**Mean nearest-neighbour distance, density and formation energy of crystals of space group Fmm2**

Calculations with MACE-MPA-0 in MACE provide the mean nearest-neighbour distance, density and formation energy of the 11 crystals of space group Fmm2 compiled below. The mean atomic mass requires no calculation, since it is fixed by the chemical formula.

| crystal | mean nearest-neighbour distance (Å) | mean atomic mass (u) | density (g/cm³) | formation energy (eV/atom) |
|---|---|---|---|---|
| MgZnO2 | 1.99 | 30.42 | 4.11 | −2.163 |
| TiTaNbAl9 | 2.67 | 47.05 | 5.07 | −0.395 |
| Rb2Ti2Cu2P3N | 2.33 | 50.07 | 3.56 | −0.576 |
| Al3InCu2 | 2.60 | 53.81 | 5.53 | −0.062 |
| Sr3La3Ga2O10 | 2.11 | 54.39 | 6.08 | −2.851 |
| Al3Cu2Ir | 2.44 | 66.71 | 7.91 | −0.255 |
| Al3InAg2 | 2.77 | 68.58 | 5.93 | 0.057 |
| Ga4TeSeS2 | 2.56 | 68.70 | 4.51 | −0.404 |
| Al3InAu2 | 2.73 | 98.28 | 8.59 | −0.155 |
| Pb4TeSeS2 | 2.96 | 137.44 | 7.39 | −0.483 |
| NiAu2Pd2Pt3 | 2.74 | 156.34 | 16.51 | 0.040 |

- The data show a tendency for the density to be higher in crystals whose mean atomic mass is higher.
- Comparing Ga4TeSeS2 with Sr3La3Ga2O10 gives a counterexample. The mean atomic mass of Ga4TeSeS2 (68.70 u) exceeds that of Sr3La3Ga2O10 (54.39 u), while the density of Ga4TeSeS2 (4.51 g/cm³) is lower than that of Sr3La3Ga2O10 (6.08 g/cm³).
- The lower density of Ga4TeSeS2 relative to Sr3La3Ga2O10, despite its heavier atoms, follows entirely from its volume per atom, 25.283 Å³ compared with 14.861 Å³.
- The density of NiAu2Pd2Pt3, 16.51 g/cm³, is the highest density in the set. At the other end lies Rb2Ti2Cu2P3N, with 3.56 g/cm³.